Below are the surface energy and mean nearest-neighbour distance of 15 films that contain oxygen. All values were calculated with PET-OMat-S using UPET 0.3.1.

```
crystal           crystal structure    film  surface energy (J/m²)  mean nearest-neighbour distance (Å)
SiGeO4(010)                    Cmmm   6.1 Å                    0.7                                 1.79
NiMoO4(110)                    Cmcm   9.4 Å                    2.3                                 1.82
BiVO4(110)                 I4_1/amd  10.5 Å                    0.5                                 1.84
TiO2(100)                      C2/m  11.8 Å                    0.7                                 1.85
KBrO3(11-20)                    R3m  18.1 Å                    0.1                                 1.91
VAlO3(0001)                     R-3  18.2 Å                    1.4                                 1.91
WO3(11-20)                   P6/mmm  12.3 Å                    1.3                                 1.93
Ta2ZnO6(001)               P4_2/mnm  18.3 Å                    1.6                                 1.94
InGaZnO4(11-20)                 R3m   8.3 Å                    1.0                                 1.97
ZnCdO2(11-20)                   R3m   6.7 Å                    0.6                                 1.99
Hf3WO8(100)                    Cmmm  10.2 Å                    1.2                                 2.02
Mg2CdO3(10-10)                P-3m1  10.8 Å                    2.2                                 2.05
La2ScFeO6(11-20)              P-6m2   5.7 Å                    0.8                                 2.05
NaFeO2(11-20)                  R-3m   9.2 Å                    1.1                                 2.06
BaCeO3(001)                    Pnma  12.4 Å                    0.8                                 2.31
```

The mean nearest-neighbour distance is largest for BaCeO3(001) and smallest for SiGeO4(010), with values of 2.31 Å and 1.79 Å. Put side by side, the mean nearest-neighbour distance and surface energy values show no clear pattern. Compare KBrO3(11-20) and WO3(11-20). Their mean nearest-neighbour distance values, 1.91 Å and 1.93 Å, are nearly equal, whereas their surface energy values, 0.1 J/m² and 1.3 J/m², are clearly apart.